Distance to the site's neighbours, density of states near the Fermi level and change in volume per atom for a set of point defects in crystals that contain boron

Listed here are 6 point defects in crystals that contain boron together with their distance to the site's neighbours, density of states near the Fermi level and change in volume per atom. The calculations used PBEsol as implemented in GPAW 26.7.0.

| crystal | crystal structure | defect | mean distance to neighbours (Å) | DOS within 0.4 eV of the Fermi level (states/eV per atom) | change in volume (%) |
|---|---|---|---|---|---|
| FeB4 | Pnnm | 6.25% P | 1.882 | 0.43 | 5.005 |
| WB2 | P6_3/mmc | 6.25% Ta | 2.352 | 0.27 | 0.360 |
| YNbB4 | Pmmm | Ta-doped, cell of 24 atoms | 2.507 | 0.14 | −0.120 |
| MnB2 | P6/mmm | Zr-doped, cell of 24 atoms | 2.363 | 0.35 | 5.068 |
| ReB2 | P6_3/mmc | 6.25% P | 1.978 | 0.16 | 3.017 |
| TaNbB2 | Amm2 | 25% Cl | 2.391 | 0.42 | 9.295 |

As a rule, the entries with a larger change in volume per atom are also those with a higher density of states near the Fermi level. The trend does not hold for Zr-doped MnB2 and FeB4 with 6.25% P. Although the change in volume per atom of Zr-doped MnB2 is larger (5.068 % versus 5.005 %), its density of states near the Fermi level is lower (0.35 states/eV per atom versus 0.43 states/eV per atom). The change in volume per atom is largest for TaNbB2 with 25% Cl and smallest for Ta-doped YNbB4, at 9.295 % and −0.120 % respectively.